### Calculated work function and density of states near the Fermi level of single layers

Below you will find 7 single layers. Their work function and density of states near the Fermi level were computed with LDA in GPAW. All structures used here were first relaxed with r2SCAN.

\begin{tabular}{lrr}
\hline
crystal & work function (eV) & DOS within 0.2 eV of the Fermi level (states/eV per atom) \\
\hline
NbMoTe4 & 5.270 & 0.75 \\
HfWTe4 & 4.797 & 0.67 \\
NbSnTe4 & 5.257 & 0.66 \\
TiBrO & 5.080 & 0.58 \\
TaSnSe2S2 & 5.459 & 0.49 \\
SiSn2Te4Se2 & 5.461 & 0.39 \\
WMoTe4 & 4.787 & 0.17 \\
\hline
\end{tabular}

SiSn2Te4Se2 comes out on top in work function, at 5.461 eV, while WMoTe4 sits at the bottom with 4.787 eV. Sorting by density of states near the Fermi level does not bring any clear order into work function for this set. Taking only the 3 crystals that contain tin, the mean work function comes to 5.392 eV. The rest of the table gives 4.983 eV.